# Antimony-doped crystals and their gap between filled and empty levels, change in volume per atom and distance to the site's neighbours

The following table gives calculated values for the gap between filled and empty levels, change in volume per atom and distance to the site's neighbours of 6 antimony-doped crystals. All values come from r2SCAN+D4 calculations performed in the unnamed plane-wave code.

\begin{tabular}{lrrrrr}
\hline
crystal & crystal structure & defect & gap between filled and empty levels (eV) & change in volume (\%) & mean distance to neighbours (Å) \\
\hline
In3AsP2 & P3m1 & Sb-doped, cell of 24 atoms & 0.51 & 2.7 & 2.7499 \\
Sr5TeSe4 & I4/m & Sb-doped, cell of 40 atoms & 0.43 & 1.2 & 3.2856 \\
In2S3 & R-3c & Sb-doped, cell of 40 atoms & 0.35 & 2.0 & 2.8306 \\
Ga2TeSe2 & I4\_1md & Sb-doped, cell of 30 atoms & 0.77 & -0.1 & 2.6263 \\
Ga2S3 & Cc & Sb-doped, cell of 40 atoms & 0.51 & 2.0 & 2.5850 \\
Mg2Si & antifluorite & Sb-doped, cell of 48 atoms & 0.00 & 0.7 & 2.7909 \\
\hline
\end{tabular}

- The extremes of the distance to the site's neighbours in this set are Sb-doped Sr5TeSe4, at 3.2856 Å, and Sb-doped Ga2S3, at 2.5850 Å, the former being the largest and the latter the smallest.
- A larger gap between filled and empty levels is usually accompanied by a smaller distance to the site's neighbours in this table.
- Not every pair follows the trend. Sb-doped Sr5TeSe4, whose gap between filled and empty levels is larger than that of Sb-doped Mg2Si (0.43 eV versus 0.00 eV), has a distance to the site's neighbours of 3.2856 Å, which is larger than the 2.7909 Å found for Sb-doped Mg2Si.